# Elastic constant C13 and volume per atom for a set of crystals that contain barium

PBE calculations in the unnamed plane-wave code give the elastic constant C13 and volume per atom of the 6 crystals that contain barium listed here.

| crystal | C13 (GPa) | volume per atom (Å³) |
|---|---|---|
| KBa4Bi3O (I4/mcm) | 14.28 | 38.961 |
| BaZrTe3 (P6_3/mmc) | 15.85 | 34.940 |
| BaCaSi4 (P-3m1) | 28.90 | 23.386 |
| BaSc4Si3 (P4/mmm) | 38.31 | 23.840 |
| BaSr2Ti3O9 (P-3m1) | 92.28 | 12.466 |
| BaSrNb2O6 (P4/mmm) | 99.01 | 13.690 |

At 99.01 GPa, the elastic constant C13 of BaSrNb2O6 is the highest in the table. At 14.28 GPa, that of KBa4Bi3O is the lowest. Volume per atom and elastic constant C13 tend to move in opposite directions, a larger volume per atom mostly paired with a lower elastic constant C13. Against this tendency, BaSc4Si3 has a larger volume per atom than BaCaSi4 (23.840 Å³ against 23.386 Å³) and yet a higher elastic constant C13 (38.31 GPa against 28.90 GPa).